The following 10 films that contain nitrogen are listed with their ionisation energy and minimum direct gap, as calculated with r2SCAN in the program VASP 6.6.1. Before these calculations, the structures were relaxed with a different method, PBE.

| crystal | crystal structure | film | ionisation energy (eV) | minimum direct gap (eV) |
|---|---|---|---|---|
| AlN(11-20) | wurtzite | 9.4 Å | 6.1 | 3.47 |
| Si3N4(0001) | P6_3/m | 5.9 Å | 6.4 | 2.69 |
| GaAlN2(010) | Cm | 4.8 Å | 5.7 | 1.96 |
| Ge6Sb2N4O3(110) | – | 9 Å, Sb at the surface | 5.0 | 1.17 |
| InAlN2(11-20) | P3m1 | 5.0 Å | 5.3 | 0.97 |
| Ge6P2N4O3(110) | – | 9 Å, P at the surface | 5.7 | 0.74 |
| InN(11-20) | wurtzite | 9.0 Å | 5.5 | 0.62 |
| Sc2AlN3(001) | I4/mmm | 19.6 Å | 3.2 | 0.54 |
| ScN(110) | rock salt | 11.2 Å | 3.3 | 0.43 |
| Sc3AlN4(11-20) | R-3m | 4.7 Å | 3.5 | 0.30 |

The minimum direct gap ranges from 0.30 eV for Sc3AlN4(11-20) to 3.47 eV for AlN(11-20). On the whole, the minimum direct gap and the ionisation energy rise together: where the minimum direct gap is larger, the ionisation energy is mostly higher too. Ge6Sb2N4O3(110) and Ge6P2N4O3(110) go against this tendency. The minimum direct gap of Ge6Sb2N4O3(110) is larger (1.17 eV against 0.74 eV), while its ionisation energy is lower: 5.0 eV against 5.7 eV.